Table of crystals that contain cobalt with their computed degree of spin polarisation near the Fermi level and Fermi velocity

What you see in the table are the degree of spin polarisation near the Fermi level and Fermi velocity of 21 crystals that contain cobalt, calculated with LDA using Quantum ESPRESSO 7.5. One thing to keep in mind is that the structures were relaxed with PBEsol before these calculations were done. The mean atomic mass is not a calculated result. It follows directly from the formula.

| crystal | structure | mean atomic mass (u) | degree of spin polarisation (%) | mean Fermi velocity (×10⁵ m/s) |
|---|---|---|---|---|
| CoHgO2 | R3m | 72.88 | 12 | 1.79 |
| Co2NiPd | Cmmm | 70.74 | 75 | 3.08 |
| FeCo | Cmme | 57.39 | 60 | 2.61 |
| CoCu | CsCl type | 61.24 | 70 | 3.25 |
| ScZrMnCo | P4mm | 62.51 | 54 | 2.42 |
| CoOs | CsCl type | 124.58 | 60 | 2.96 |
| CoNiCuSn | F-43m | 74.97 | 17 | 3.54 |
| CoCu3 | C2/m | 62.39 | 57 | 3.00 |
| NbFeCoSi | F-43m | 58.94 | 59 | 2.25 |
| CoNi2Pd | P3m1 | 70.68 | 75 | 2.46 |
| AlCo | R-3m | 42.96 | 12 | 3.34 |
| CoCuAgSn | F-43m | 87.26 | 21 | 4.57 |
| CoNi2 | CdI2 type | 58.77 | 74 | 3.08 |
| CoIrMo2 | P3m1 | 110.76 | 19 | 3.50 |
| Co2NiCu | R3m | 60.03 | 60 | 3.28 |
| InCo | CsCl type | 86.88 | 23 | 2.93 |
| FeCoPt | P3m1 | 103.29 | 64 | 2.68 |
| FeCoPt2 | P4/mmm | 126.23 | 44 | 3.76 |
| NbCo2Ni | P4/mmm | 67.37 | 13 | 2.05 |
| Al3Co | R-3m | 34.97 | 16 | 4.76 |
| FeCoPd | P3m1 | 73.73 | 70 | 2.36 |

In this table there is no clear connection between the degree of spin polarisation near the Fermi level and the Fermi velocity. For the 3 crystals that contain palladium, the degree of spin polarisation near the Fermi level averages 73 %, compared with 41 % for the remaining ones.